In this example we computed the density of states near the Fermi level and work function of 10 films with (11-20) faces. Every calculation used LDA and was run in GPAW 26.7.0. Before these calculations, the crystal structures had been relaxed with PBE.

```
crystal,crystal structure,film,DOS within 0.2 eV of the Fermi level (states/eV per atom),work function (eV)
Ni4As2IBr(11-20),–,"8 Å, Br at the surface",0.8,5.45
Ir(11-20),hcp,4.1 Å,1.8,5.39
TiMnSb2(11-20),P-3m1,4.0 Å,0.6,5.12
Al4AuPd(11-20),R-3m,6.4 Å,0.5,4.73
CoAg(11-20),WC type,6.8 Å,1.2,4.63
Mo2N(11-20),R-3m,5.8 Å,0.7,4.41
Bi(11-20),R-3m,13.7 Å,0.3,4.34
NbN(11-20),WC type,7.4 Å,0.6,4.33
SrAlGe(11-20),P-6m2,10.8 Å,0.4,3.90
Na6SiTe(11-20),P-6m2,13.3 Å,0.3,2.96
```

The work function was largest for Ni4As2IBr(11-20) at 5.45 eV and smallest for Na6SiTe(11-20) at 2.96 eV. The density of states near the Fermi level and the work function tended to move together. Crystals whose density of states near the Fermi level was higher mostly had a work function that was larger. The trend did not hold for every pair. CoAg(11-20) had the higher density of states near the Fermi level (1.2 states/eV per atom against 0.6 states/eV per atom), yet its work function (4.63 eV) was smaller than that of TiMnSb2(11-20) (5.12 eV). Mo2N(11-20) was also an exception: its density of states near the Fermi level was higher than that of Al4AuPd(11-20) (0.7 states/eV per atom against 0.5 states/eV per atom), yet its work function was smaller (4.41 eV against 4.73 eV).